## Results for crystals of space group R-3m: elastic constant C12 and volume per atom

This table contains elastic constant C12 and volume per atom of 21 crystals of space group R-3m. The values come from MACE-MPA-0 calculations run in MACE 0.3.16.

```
crystal     C12 (GPa)  volume per atom (Å³)
Li6ZnCd            10                17.721
BaSnTe2            17                38.417
BaPbO2             23                24.599
Na7AgO4            31                20.897
GaCuS2             39                19.623
Li4AlAgAu2         39                15.163
Li7AuO4            40                13.300
LiAg3O2            60                17.172
Li2NbFe3O8         75                11.576
Hf5As4C            76                18.096
LiTiO2             80                 9.376
Mg2ZnPt3           81                16.869
Ca3Zn2O5          108                12.421
Li2ScTaRh4        110                14.629
Sc4GaN5           114                11.103
Co2Cu3            128                11.499
Nb2CO             138                11.562
Ti3V2CN4          150                 9.376
GaBiN2            169                13.389
Zr2Ta3C5          184                11.881
NbAlN2            194                 9.744
```

Separating the 4 crystals that contain nitrogen from the others gives mean volumes per atom of 10.903 Å³ and 16.753 Å³, respectively. The data show a tendency for volume per atom to decrease as elastic constant C12 increases: entries with a higher elastic constant C12 mostly have a smaller volume per atom. GaBiN2 and LiTiO2 do not follow this tendency. GaBiN2 has the higher elastic constant C12 (169 GPa against 80 GPa), but its volume per atom is larger (13.389 Å³ against 9.376 Å³). Limitation: calculations like these say nothing about whether every crystal listed can be made. Several exist only on paper.